### Calculated density and volume per atom of crystals of space group P4/mmm

Calculated with PBE+D3(BJ) in CP2K, the density and volume per atom of 12 crystals of space group P4/mmm are set out below. Mean atomic masses are taken from the formulae and do not come from the calculations.

```
crystal    density (g/cm³)  volume per atom (Å³)  mean atomic mass (u)
Lu2SeS               9.447                20.257                   115
AlCu                 5.819                12.917                    45
Cu2ClF               5.365                14.047                    45
Cs2AgSbI6            4.798                43.504                   126
Cs6IBrO2             4.251                40.474                   104
SrCaF4               3.695                15.256                    34
KLiBr2               3.299                25.899                    51
Rb2ClF               3.004                31.146                    56
Na2ClF               2.299                18.131                    25
Li2ClF               2.254                12.584                    17
NaLiCl2              2.188                19.132                    25
K2ClF                2.095                26.280                    33
```

There is a general tendency for a larger volume per atom to be accompanied by a higher mean atomic mass. One departure from the tendency involves NaLiCl2 and AlCu. Although NaLiCl2 has the larger volume per atom of the two, at 19.132 Å³ against 12.917 Å³, its mean atomic mass of 25 u is lower than the 45 u of AlCu. K2ClF and Cu2ClF likewise break the trend. The volume per atom of K2ClF is larger, at 26.280 Å³ compared with 14.047 Å³, whereas its mean atomic mass is lower: 33 u against 45 u for Cu2ClF. At 43.504 Å³, the volume per atom of Cs2AgSbI6 is the largest in the table. The volume per atom of Li2ClF, at 12.584 Å³, is the smallest.